### Computed volume per atom, Poisson's ratio and longitudinal speed of sound of crystals that contain phosphorus

The following 10 crystals that contain phosphorus were calculated with r2SCAN in the unnamed code. The table gives their volume per atom, Poisson's ratio and longitudinal speed of sound.

```
crystal,volume per atom (Å³),Poisson's ratio,longitudinal speed of sound (km/s)
CsCd4P3 (R-3m),26.315,0.27,3.79
In4Sb3P (P-43m),32.629,0.29,3.81
GaIn3Sb2P2 (Cmm2),28.666,0.28,4.29
Na3P (ReO3 type),41.261,0.30,4.84
Al2Ga2Sb2PN (P2),21.242,0.30,5.11
GaIn3P4 (Pm),24.309,0.28,5.16
LaP (rock salt),27.977,0.24,5.27
AlInAsP (P3m1),24.234,0.28,5.34
Ta2AsP (P-6m2),16.549,0.24,5.56
Zn3SiGe2P6 (C2),19.520,0.24,6.43
```

Across the table, Na3P is at the top end of the volume per atom range with 41.261 Å³, and Ta2AsP is at the bottom end with 16.549 Å³. As a rule, the longitudinal speed of sound falls as the volume per atom rises, although individual crystals deviate. One exception is Na3P compared with CsCd4P3. Its volume per atom of 41.261 Å³ exceeds the 26.315 Å³ of CsCd4P3, while its longitudinal speed of sound of 4.84 km/s is higher than the 3.79 km/s of CsCd4P3.